## Table of lattice parameter a and maximum zone-centre phonon frequency without LO shift: crystals of the Cu3Au type

The table lists lattice parameter a and maximum zone-centre phonon frequency without LO shift for 19 crystals of the Cu3Au type. All values were calculated with EAM in LAMMPS 22 Jul 2025.

```
crystal	a (Å)	max. phonon at Γ, no LO shift (cm⁻¹)
Ti3Ag	4.1593	260.62
Ta3Ni	3.9289	204.31
TaW3	4.1258	168.01
FeCo3	3.5583	308.76
Al3Cu	3.9632	295.61
CoNi3	3.5261	318.67
Al3Ag	4.0571	273.17
Ag3Pd	4.0283	186.12
Ag3Au	4.0667	171.94
ZrNi3	3.7150	306.81
CoAg3	3.9688	200.36
Al3Au	4.0672	262.94
CuAg3	4.0020	187.23
MgTi3	4.2388	340.65
NiAu3	3.9657	155.66
TaAg3	4.0893	183.03
CuAu3	3.9411	154.88
CoAu3	3.9574	160.80
Ta3Ag	4.1597	168.65
```

340.65 cm⁻¹ for MgTi3 is the highest maximum zone-centre phonon frequency without LO shift listed. The lowest is 154.88 cm⁻¹, for CuAu3. Sorting by maximum zone-centre phonon frequency without LO shift does not bring out any clear order in lattice parameter a. Averaged over the 5 crystals that contain gold, the maximum zone-centre phonon frequency without LO shift comes to 181.24 cm⁻¹. Over the others it comes to 243.00 cm⁻¹.